### Films that contain nickel: surface energy, work function and density of states near the Fermi level

The table covers 6 films that contain nickel. Their surface energy, work function and density of states near the Fermi level were obtained from calculations with PBEsol in Quantum ESPRESSO.

| crystal | crystal structure | film | surface energy (J/m²) | work function (eV) | DOS within 0.2 eV of the Fermi level (states/eV per atom) |
|---|---|---|---|---|---|
| NiRu(10-10) | R-3m | 5.2 Å | 2.93 | 4.853 | 1.894 |
| NiBi(10-10) | NiAs type | 3.6 Å | 0.79 | 4.563 | 1.325 |
| Ni2Ge(10-10) | P6_3/mmc | 6.9 Å | 1.88 | 4.804 | 0.708 |
| CoNiSiGe(001) | P2_1 | 4.5 Å | 1.21 | 4.681 | 0.615 |
| NiPdGe2(100) | Pmn2_1 | 5.3 Å | 1.42 | 4.428 | 0.444 |
| Ni2SiGe(010) | P2_1/m | 10.1 Å | 1.90 | 4.769 | 0.390 |

The surface energy ranges from 0.79 J/m² for NiBi(10-10) to 2.93 J/m² for NiRu(10-10). The surface energy follows the work function in most cases: a larger work function, a higher surface energy. NiBi(10-10) has a larger work function than NiPdGe2(100), 4.563 eV against 4.428 eV, but a lower surface energy, 0.79 J/m² against 1.42 J/m². This runs against the trend.